For 12 crystals that contain tungsten, the table gives mean nearest-neighbour distance and density as calculated with PBE in VASP 6.6.1. Only the formula is needed for the mean atomic mass, so this column is not a calculated result.

| crystal | structure | mean atomic mass (u) | mean nearest-neighbour distance (Å) | density (g/cm³) |
|---|---|---|---|---|
| Hf3WO8 | P1 | 70.6 | 2.07 | 10.27 |
| Ba3W2O8 | R-3m | 69.8 | 2.04 | 6.53 |
| AuW3 | Fm-3m | 187.1 | 2.78 | 18.73 |
| ZrTa2Nb2WN6 | P-6 | 75.6 | 2.09 | 10.74 |
| ReWMoS9 | P3m1 | 62.9 | 2.17 | 3.86 |
| W2MoO9 | P4/mmm | 50.6 | 1.91 | 5.99 |
| NbWO4 | I-4m2 | 56.8 | 2.00 | 8.20 |
| TaWCN | Pmm2 | 97.7 | 2.20 | 15.01 |
| Ta2NbWO8 | Immm | 63.9 | 2.02 | 8.97 |
| Hf2Ti3W3Si8 | Pmm2 | 79.8 | 2.61 | 8.45 |
| ZrWO2 | P-6 | 76.8 | 2.16 | 10.53 |
| Ca2WMoO8 | C2 | 40.7 | 1.91 | 4.73 |

As a rule, a higher mean atomic mass goes with a larger mean nearest-neighbour distance in this table. Against the trend, the mean nearest-neighbour distance of Hf3WO8 (2.07 Å) is smaller than that of ReWMoS9 (2.17 Å), even though the mean atomic mass of Hf3WO8 is higher, 70.6 u against 62.9 u.

Densities from PBE are usually slightly too low, because the volumes it gives are usually slightly larger than measured. Calculations of this kind do not show whether all of these crystals can be made, and some of them exist only on paper.